## Densities of states near the Fermi level of crystals of three elements

For 19 crystals of three elements, the table gives the densities of states near the Fermi level as calculated with SCAN in VASP 6.6.1. A relaxation with PBE provides the crystal structures for these calculations. Unlike the other values, the mean atomic mass follows directly from the formula.

<table>
<tr><th>crystal</th><th>DOS within 0.2 eV of the Fermi level (states/eV per atom)</th><th>mean atomic mass (u)</th></tr>
<tr><td>Fe5NiRh4 (P4/m)</td><td>0.858</td><td>75.0</td></tr>
<tr><td>Co3Ni3Ru2 (P4mm)</td><td>0.826</td><td>69.4</td></tr>
<tr><td>Mn6InSn (P-6m2)</td><td>0.787</td><td>70.4</td></tr>
<tr><td>TiNi4W (F-43m)</td><td>0.782</td><td>77.7</td></tr>
<tr><td>TaCoRe (P3m1)</td><td>0.704</td><td>142.0</td></tr>
<tr><td>Fe2Co3Ni3 (P-4m2)</td><td>0.639</td><td>58.1</td></tr>
<tr><td>NiPdSi (half-Heusler)</td><td>0.578</td><td>64.4</td></tr>
<tr><td>AlCu2Ir (P4/mmm)</td><td>0.504</td><td>86.6</td></tr>
<tr><td>In2SbAs (P-4m2)</td><td>0.406</td><td>106.6</td></tr>
<tr><td>GaIr2Sb (P-6m2)</td><td>0.375</td><td>144.0</td></tr>
<tr><td>ZnCdSi (P-6m2)</td><td>0.367</td><td>68.6</td></tr>
<tr><td>Cr2TeSe (P-3m1)</td><td>0.355</td><td>77.6</td></tr>
<tr><td>Ta2CN (P4/nmm)</td><td>0.346</td><td>97.0</td></tr>
<tr><td>SrNbO3 (I4/mcm)</td><td>0.255</td><td>45.7</td></tr>
<tr><td>Ti4MoC5 (R-3m)</td><td>0.225</td><td>34.7</td></tr>
<tr><td>HfTa2Si6 (C222)</td><td>0.203</td><td>78.8</td></tr>
<tr><td>MoBiN3 (P4mm)</td><td>0.117</td><td>69.4</td></tr>
<tr><td>Si3Ge2Sn (P3m1)</td><td>0.046</td><td>58.0</td></tr>
<tr><td>Ga3BSb4 (R3m)</td><td>0.044</td><td>88.4</td></tr>
</table>

Across the table, density of states near the Fermi level and mean atomic mass vary without a clear pattern between them. The 5 crystals that contain nickel have a mean density of states near the Fermi level of 0.737 states/eV per atom, the others one of 0.338 states/eV per atom.